None of the numbers in this table were measured. They are the elastic constant C13, Debye temperature and mean nearest-neighbour distance of 8 crystals of three elements, computed with PBEsol in the unnamed code.

| crystal | structure | C13 (GPa) | elastic Debye temperature (K) | mean nearest-neighbour distance (Å) |
|---|---|---|---|---|
| TaMoN2 | P-6 | 197 | 496.4 | 2.05 |
| Hf2TiC3 | P-3m1 | 137 | 608.4 | 2.24 |
| HfVN2 | R3m | 136 | 413.3 | 1.98 |
| CuAuSn2 | P-3m1 | 64 | 217.2 | 2.67 |
| Ga5AsP4 | I-4 | 58 | 409.6 | 2.36 |
| Zr2AsN | P4/mmm | 57 | 470.6 | 2.52 |
| GaInP2 | P-4m2 | 57 | 350.0 | 2.44 |
| NaMgSb | P4/nmm | 16 | 239.3 | 2.98 |

Crystals with a larger mean nearest-neighbour distance tend to have a lower elastic constant C13. Compare CuAuSn2 and GaInP2: the mean nearest-neighbour distance is larger for CuAuSn2 (2.67 Å, against 2.44 Å), while the elastic constant C13 is higher (64 GPa, against 57 GPa).